For 7 films that contain cadmium, surface energy and ionisation energy were calculated with PBEsol in VASP 6.6.1, and the table gives the results.

| crystal | crystal structure | film | surface energy (J/m²) | ionisation energy (eV) |
|---|---|---|---|---|
| HgCdSe2(11-20) | P3m1 | 4.3 Å | 0.206 | 5.660 |
| KCdSb(100) | P4/nmm | 14.4 Å | 0.361 | 3.246 |
| Zn4CdSe5(11-20) | R3m | 6.1 Å | 0.400 | 5.671 |
| CdS(110) | zinc blende | 18.6 Å | 0.429 | 5.975 |
| Zn3CdO4(010) | Cm | 6.6 Å | 0.891 | 6.004 |
| Mg2ZnCdO4(11-20) | P3m1 | 6.6 Å | 1.068 | 5.770 |
| CdTiO3(10-11) | R-3 | 13.0 Å | 1.088 | 6.251 |

Where the surface energy is higher, the ionisation energy is mostly higher too. The tendency fails for KCdSb(100) and HgCdSe2(11-20): surface energy 0.361 J/m² against 0.206 J/m², ionisation energy 3.246 eV against 5.660 eV. The crystal with the higher surface energy, KCdSb(100), has the lower ionisation energy. The ionisation energy averages 6.008 eV among the 3 crystals that contain oxygen and 5.138 eV among the rest.